**A look at maximum shift of a host atom, defect formation energy and outward shift of the neighbours across point defects in crystals that contain calcium**

Here are 12 point defects in crystals that contain calcium, and for each one we've got the maximum shift of a host atom, defect formation energy and outward shift of the neighbours, computed with MACE-MPA-0+D3(BJ) using MACE.

```json
[
  {"crystal": "CaS", "crystal structure": "I4/mmm", "defect": "S vacancy, −1.5% biaxial strain in the (001) plane, cell of 31 atoms", "max. shift of a host atom (Å)": 0.1, "defect formation energy (eV)": 0.3, "mean outward shift of neighbours (Å)": 0.060},
  {"crystal": "CaCdO2", "crystal structure": "P4/mmm", "defect": "O vacancy (next to 4 Ca and 2 Cd), cell of 31 atoms", "max. shift of a host atom (Å)": 0.1, "defect formation energy (eV)": 5.2, "mean outward shift of neighbours (Å)": 0.042},
  {"crystal": "CaF2", "crystal structure": "I4/mmm", "defect": "F vacancy, +1.5% biaxial strain in the (001) plane, cell of 23 atoms", "max. shift of a host atom (Å)": 0.1, "defect formation energy (eV)": 0.5, "mean outward shift of neighbours (Å)": 0.026},
  {"crystal": "K2CaC2O6", "crystal structure": "R-3m", "defect": "O vacancy, cell of 32 atoms", "max. shift of a host atom (Å)": 0.4, "defect formation energy (eV)": 5.4, "mean outward shift of neighbours (Å)": -0.287},
  {"crystal": "CaCl2", "crystal structure": "fluorite", "defect": "Cl vacancy, cell of 23 atoms", "max. shift of a host atom (Å)": 0.2, "defect formation energy (eV)": 3.4, "mean outward shift of neighbours (Å)": 0.105},
  {"crystal": "BaCa2PbO", "crystal structure": "P4/mmm", "defect": "Ba vacancy, cell of 29 atoms", "max. shift of a host atom (Å)": 0.3, "defect formation energy (eV)": 2.0, "mean outward shift of neighbours (Å)": 0.039},
  {"crystal": "CaZn5O6", "crystal structure": "P3m1", "defect": "O vacancy (site 2 of 6), cell of 35 atoms", "max. shift of a host atom (Å)": 0.4, "defect formation energy (eV)": 4.5, "mean outward shift of neighbours (Å)": -0.222},
  {"crystal": "CaTiSiO5", "crystal structure": "C2/c", "defect": "Ca vacancy, cell of 31 atoms", "max. shift of a host atom (Å)": 0.2, "defect formation energy (eV)": 9.2, "mean outward shift of neighbours (Å)": 0.096},
  {"crystal": "SrCaSi", "crystal structure": "Pnma", "defect": "Sr vacancy, cell of 23 atoms", "max. shift of a host atom (Å)": 0.3, "defect formation energy (eV)": 2.3, "mean outward shift of neighbours (Å)": -0.044},
  {"crystal": "SrCaTeS", "crystal structure": "R3m", "defect": "S-on-Te antisite, cell of 28 atoms", "max. shift of a host atom (Å)": 0.2, "defect formation energy (eV)": -1.0, "mean outward shift of neighbours (Å)": -0.162},
  {"crystal": "CaRu2O6", "crystal structure": "P-31m", "defect": "Ca-on-Ru antisite, cell of 27 atoms", "max. shift of a host atom (Å)": 0.3, "defect formation energy (eV)": -3.3, "mean outward shift of neighbours (Å)": 0.303},
  {"crystal": "Ca4BiPO", "crystal structure": "I4mm", "defect": "P vacancy, cell of 34 atoms", "max. shift of a host atom (Å)": 0.3, "defect formation energy (eV)": 4.1, "mean outward shift of neighbours (Å)": 0.079}
]
```

Between defect formation energy and maximum shift of a host atom there's no clear relation in this table. The highest defect formation energy in the table belongs to the Ca vacancy in CaTiSiO5, at 9.2 eV, and the lowest to the Ca-on-Ru antisite in CaRu2O6, at -3.3 eV.